### Overview of maximum gap near the Fermi level and substitution energy in point defects in crystals that contain tungsten

This table collects calculated maximum gap near the Fermi level and substitution energy for 11 point defects in crystals that contain tungsten. The calculations used PBE+D3(BJ) and were carried out in GPAW.

```
crystal,crystal structure,defect,max. gap near the Fermi level (eV),substitution energy (eV)
W2Mo2SeS7,P3m1,"P-doped, cell of 48 atoms",0.317,1.799
WMo3Te2Se6,P3m1,"Bi-doped, cell of 36 atoms",0.377,1.252
WMoTe2S2,P-6m2,"Al-doped, cell of 24 atoms",0.460,1.927
WMoSe2S2,P-6m2,"P-doped, cell of 24 atoms",0.460,1.617
W2SeS3,P-6m2,"Cl-doped, cell of 36 atoms",0.474,1.619
W2TeS3,Pmn2_1,"Br-doped, cell of 24 atoms",0.493,0.539
WMoTeSe3,P3m1,"Sb-doped, cell of 36 atoms",0.504,1.046
W4Te3S5,Cm,"V-doped, cell of 24 atoms",0.508,-0.336
W3MoTe2Se6,Pmm2,"I-doped, cell of 24 atoms",0.553,0.778
WMoSe4,P-6m2,"V-doped, +2.4% biaxial strain in the (0001) plane, cell of 24 atoms",0.652,0.046
W3SeS5,Cm,"Mo-doped, cell of 27 atoms",0.876,-0.221
```

At 0.876 eV, the maximum gap near the Fermi level of Mo-doped W3SeS5 is the largest in the set. The maximum gap near the Fermi level of P-doped W2Mo2SeS7, 0.317 eV, is the smallest. Crystals with a larger maximum gap near the Fermi level tend to have a lower substitution energy, though not without exception. One exception is Cl-doped W2SeS3 compared with Bi-doped WMo3Te2Se6. Its maximum gap near the Fermi level of 0.474 eV exceeds the 0.377 eV of Bi-doped WMo3Te2Se6, while its substitution energy of 1.619 eV is higher than the 1.252 eV of Bi-doped WMo3Te2Se6. Sb-doped WMoTeSe3 and V-doped W4Te3S5 have nearly the same maximum gap near the Fermi level (0.504 eV and 0.508 eV) but clearly different substitution energy (1.046 eV and -0.336 eV).

For the energies below, the defects are neutral and the pure elements serve as the source and sink of atoms.